## Comparison of distance to the site's neighbours and maximum atomic spin moment across point defects in crystals that contain germanium

The following values of distance to the site's neighbours and maximum atomic spin moment were computed for 8 point defects in crystals that contain germanium. All calculations were performed with r2SCAN in the unnamed code.

\begin{tabular}{lrrrr}
\hline
crystal & crystal structure & defect & mean distance to neighbours (Å) & max. spin moment of an atom (μB) \\
\hline
GeTe & R3m & 12.5\% Cr & 2.935 & 4.0 \\
Ni8Ge & I4/mmm & Fe-doped, cell of 27 atoms & 2.476 & 3.1 \\
SiGe4 & I-4m2 & Mn-doped, cell of 30 atoms & 2.469 & 3.6 \\
CdGeP2 & I-42d & Ta-doped, cell of 32 atoms & 2.395 & 0.4 \\
GeNi2O4 & spinel & Sb-doped, cell of 28 atoms & 2.240 & 1.7 \\
Si5GeN8 & I-4 & Bi-doped, cell of 56 atoms & 2.164 & 0.1 \\
Ge3N4 & P6\_3/m & 8.33\% Ni & 1.861 & 1.9 \\
SiGeSnN4 & P2\_1/m & 25\% B & 1.613 & 0.3 \\
\hline
\end{tabular}

Crystals with a larger distance to the site's neighbours are generally found to have a larger maximum atomic spin moment as well, although the trend is not followed in every case. An exception to this is found in Ta-doped CdGeP2 and Ge3N4 with 8.33% Ni. The distance to the site's neighbours of Ta-doped CdGeP2 is larger (2.395 Å against 1.861 Å), yet its maximum atomic spin moment is smaller, at 0.4 μB compared with 1.9 μB. A mean distance to the site's neighbours of 1.879 Å is obtained for the 3 crystals that contain nitrogen, and one of 2.503 Å for the rest. At one end of the range lies GeTe with 12.5% Cr, whose distance to the site's neighbours of 2.935 Å is the largest in the table. At the other end lies SiGeSnN4 with 25% B, with 1.613 Å.